### Crystals of space group I-4m2: band gap and effective electron mass

For 7 crystals of space group I-4m2, the table gives the band gap and effective electron mass as calculated with PBE using CP2K. Structural relaxation preceded these calculations and used PBEsol. No calculation is needed for the mean atomic mass, which the formula fixes.

\begin{tabular}{lrrr}
\hline
crystal & mean atomic mass (u) & band gap (eV) & electron mass (mₑ) \\
\hline
Cd5TeSe4 & 101 & 0.5 & 0.05 \\
YSc2Ga4InN8 & 43 & 1.5 & 0.24 \\
MnCd2S3 & 63 & 1.1 & 0.25 \\
Mg4CdS5 & 37 & 2.7 & 0.25 \\
Hf2SiSnO8 & 53 & 3.6 & 0.58 \\
Hf2SiGeO8 & 49 & 4.9 & 0.60 \\
Mg2MnS3 & 33 & 2.3 & 2.18 \\
\hline
\end{tabular}

Where the band gap is larger, the effective electron mass is usually larger as well. Compared with Mg2MnS3, Hf2SiSnO8 has the larger band gap (3.6 eV against 2.3 eV) and still the smaller effective electron mass (0.58 mₑ against 2.18 mₑ). A mean effective electron mass of 0.18 mₑ holds for the 3 crystals that contain cadmium, and one of 0.90 mₑ for the others. The effective electron mass ranges from 0.05 mₑ for Cd5TeSe4 to 2.18 mₑ for Mg2MnS3.